The table lists the ionisation energy, band gap and electron affinity of 9 sheets that contain magnesium. We calculate all values with HSE06 in VASP. We relax all crystal structures with PBE+D3(BJ) before these calculations.

```
crystal	form	ionisation energy (eV)	band gap (eV)	electron affinity (eV)
MgGeBr6	2 layers	7.932	2.540	5.4
MgSbSe3	3 layers	6.417	1.670	4.7
MgCdBr2Cl2	single layer	8.120	4.922	3.2
MgCdCl4	single layer	8.865	5.692	3.2
MgZnCl4	3 layers	8.910	5.917	3.0
MgI2	parallel, I over a deeper I	7.007	4.553	2.5
MgBr2	2 layers	8.171	5.900	2.3
Mg2BrCl3	2 layers	8.741	6.762	2.0
MgZnH4O4	3 layers	5.144	4.038	1.1
```

A higher ionisation energy mostly goes with a larger band gap in this set. Compared with MgI2, MgGeBr6 has a higher ionisation energy (7.932 eV against 7.007 eV), yet a smaller band gap (2.540 eV against 4.553 eV), contrary to the trend. The 4 crystals that contain chlorine have a mean band gap of 5.823 eV, and the remaining ones a mean band gap of 3.740 eV. The table spans band gap values between 1.670 eV, for MgSbSe3, and 6.762 eV, for Mg2BrCl3.